## Table of transverse speed of sound and volume per atom for crystals that contain copper

The table below gives the transverse speed of sound and volume per atom of 12 crystals that contain copper, which I calculated with SevenNet-0 in SevenNet 0.13.0.

```json
[
  {"crystal": "NiCu5O8", "structure": "R-3m", "transverse speed of sound (km/s)": 1.9, "volume per atom (Å³)": 10.263},
  {"crystal": "Co4Cu", "structure": "Cm", "transverse speed of sound (km/s)": 2.3, "volume per atom (Å³)": 11.142},
  {"crystal": "CoCu", "structure": "NiAs type", "transverse speed of sound (km/s)": 2.4, "volume per atom (Å³)": 11.432},
  {"crystal": "NiCu3", "structure": "Cu3Au type", "transverse speed of sound (km/s)": 2.2, "volume per atom (Å³)": 11.572},
  {"crystal": "Co2CuRu", "structure": "Cm", "transverse speed of sound (km/s)": 1.9, "volume per atom (Å³)": 11.940},
  {"crystal": "Cu5HgSbO6", "structure": "P-31c", "transverse speed of sound (km/s)": 1.6, "volume per atom (Å³)": 12.609},
  {"crystal": "Ti2CuRu", "structure": "P4/mmm", "transverse speed of sound (km/s)": 2.0, "volume per atom (Å³)": 14.678},
  {"crystal": "Al4CuIr", "structure": "I422", "transverse speed of sound (km/s)": 1.3, "volume per atom (Å³)": 15.350},
  {"crystal": "Cu5Au3Sn8", "structure": "P-3m1", "transverse speed of sound (km/s)": 1.3, "volume per atom (Å³)": 20.820},
  {"crystal": "ThNaCuS3", "structure": "Cmcm", "transverse speed of sound (km/s)": 1.6, "volume per atom (Å³)": 22.943},
  {"crystal": "Th8CdCu3", "structure": "P422", "transverse speed of sound (km/s)": 1.1, "volume per atom (Å³)": 26.686},
  {"crystal": "Cs2CuAuO2", "structure": "C2/m", "transverse speed of sound (km/s)": 1.1, "volume per atom (Å³)": 29.180}
]
```

- On the whole, the transverse speed of sound falls as the volume per atom rises, though not for every pair.
- NiCu3 and NiCu5O8 go against this: NiCu3 has the larger volume per atom of the two (11.572 Å³ against 10.263 Å³), yet its transverse speed of sound is higher (2.2 km/s against 1.9 km/s).
- I find a mean transverse speed of sound of 2.2 km/s for the 3 crystals that contain cobalt and of 1.6 km/s for the remainder.